# Computed defect formation energy, maximum shift of a host atom and density of states near the Fermi level for boron interstitials

The following table summarizes the defect formation energy, maximum shift of a host atom and density of states near the Fermi level of 15 boron interstitials, as calculated with GPAW at the PBEsol level.

\begin{tabular}{lrrrrr}
\hline
crystal & crystal structure & defect & defect formation energy (eV) & max. shift of a host atom (Å) & DOS within 0.4 eV of the Fermi level (states/eV per atom) \\
\hline
Ti & fcc & B interstitial, cell of 28 atoms & -0.5 & 0.13 & 1.48 \\
CaIr2 & cubic Laves & B interstitial, cell of 25 atoms & 1.4 & 0.58 & 0.74 \\
ZrMo2 & cubic Laves & B interstitial, cell of 25 atoms & 1.3 & 0.61 & 0.67 \\
TiSi & Cmmm & B interstitial, cell of 33 atoms & 0.6 & 0.80 & 0.59 \\
InC & rock salt & B interstitial, cell of 33 atoms & -0.2 & 0.66 & 0.48 \\
Li11Mg & P-6m2 & B interstitial, cell of 49 atoms & 1.7 & 0.11 & 0.44 \\
Ge & Pm-3m & B interstitial, cell of 33 atoms & 1.8 & 0.07 & 0.44 \\
WN & WC type & B interstitial, +1\% biaxial strain in the (0001) plane, cell of 37 atoms & 3.0 & 0.76 & 0.43 \\
TaNbMo2C2 & P3m1 & B interstitial, cell of 25 atoms & 0.2 & 0.10 & 0.41 \\
Al4Ga & C2/m & B interstitial, cell of 36 atoms & 1.2 & 0.15 & 0.39 \\
TaNb3C4 & P-6m2 & B interstitial, cell of 33 atoms & 2.1 & 0.58 & 0.35 \\
HfGe2 & Cmcm & B interstitial, cell of 31 atoms & 2.4 & 0.31 & 0.30 \\
WGe2 & I4/mmm & B interstitial, cell of 28 atoms & 3.5 & 0.25 & 0.27 \\
RuSi & CsCl type & B interstitial, cell of 33 atoms & 3.1 & 0.39 & 0.27 \\
YNbBe2Si2 & P-3m1 & B interstitial, +2\% biaxial strain in the (0001) plane, cell of 25 atoms & 1.3 & 0.28 & 0.27 \\
\hline
\end{tabular}

The largest maximum shift of a host atom in the table is found for the B interstitial in TiSi (0.80 Å), and the smallest for the B interstitial in Ge (0.07 Å). No clear relation between the density of states near the Fermi level and the maximum shift of a host atom is apparent in this table.